The distance to the site's neighbours and change in volume per atom given here for 11 point defects in crystals that contain indium are computed values. They come from PBEsol calculations carried out with VASP.

| crystal | crystal structure | defect | mean distance to neighbours (Å) | change in volume (%) |
|---|---|---|---|---|
| AlIn3N4 | P3m1 | 6.25% C | 2.1422 | 0.38 |
| In2B2AsP3 | Pm | Ge-doped, cell of 32 atoms | 2.3366 | -1.63 |
| Al3In2AsP4 | R3m | Ge-doped, cell of 40 atoms | 2.3794 | -1.22 |
| Ga3In3As4P2 | Pm | S-doped, cell of 24 atoms | 2.5745 | 1.31 |
| Ga3InSb4 | P-43m | Ge-doped, cell of 32 atoms | 2.6961 | -0.39 |
| AlIn2Sb3 | P3m1 | 12.5% Ge | 2.7159 | -0.41 |
| Al2GaIn3Sb6 | Cm | 16.7% Cd | 2.7587 | -0.68 |
| GaIn3Sb2As2 | P3m1 | Pb-doped, cell of 32 atoms | 2.8428 | 2.02 |
| AlIn3S6 | R3 | Hg-doped, cell of 30 atoms | 2.8488 | 0.23 |
| GaIn4As3P2 | R3m | 16.7% Te | 2.8766 | 3.21 |
| InAg2Sn | P4/mmm | 12.5% Al | 2.9581 | -1.33 |

Change in volume per atom and distance to the site's neighbours show no clear relation in this table. The distance to the site's neighbours of InAg2Sn with 12.5% Al is the largest in this set, at 2.9581 Å. At the other end, AlIn3N4 with 6.25% C has a distance to the site's neighbours of 2.1422 Å.